Calculated band gaps of crystals of space group P3m1

The band gaps of 9 crystals of space group P3m1 have been calculated with PBE0, using VASP 6.6.1. The results are collected in the following table. Prior to these calculations, all structures were relaxed with PBE. The mean atomic mass in the table is not a result of the calculations but follows from the formula.

```
crystal     band gap (eV)  mean atomic mass (u)
GaAlN2                4.7                 31.18
MgHg3Te2S2            0.7                118.17
Zn5PbS6               2.2                 60.54
Zn2TeSe               2.1                 84.33
AlGaInN3              2.6                 42.26
Si5SnC6               2.3                 27.60
AlIn2P3               2.5                 58.26
Ga2InAs3              1.0                 79.84
Zn2Hg2SeS3            1.2                 88.39
```

A tendency is seen for the mean atomic mass to fall as the band gap rises: a larger band gap mostly goes with a lower mean atomic mass. This tendency is not followed by AlGaInN3 and Si5SnC6. Although AlGaInN3 has the larger band gap (2.6 eV, compared with 2.3 eV for Si5SnC6), its mean atomic mass of 42.26 u is higher than the 27.60 u of Si5SnC6.

Among the crystals, 3 contain aluminium. Their mean band gap is 3.3 eV, against 1.6 eV for the remainder. The largest band gap in the table is found for GaAlN2 (4.7 eV), the smallest for MgHg3Te2S2 (0.7 eV). It is not shown by calculations of this kind whether all of these crystals can be made, and some of them exist only on paper.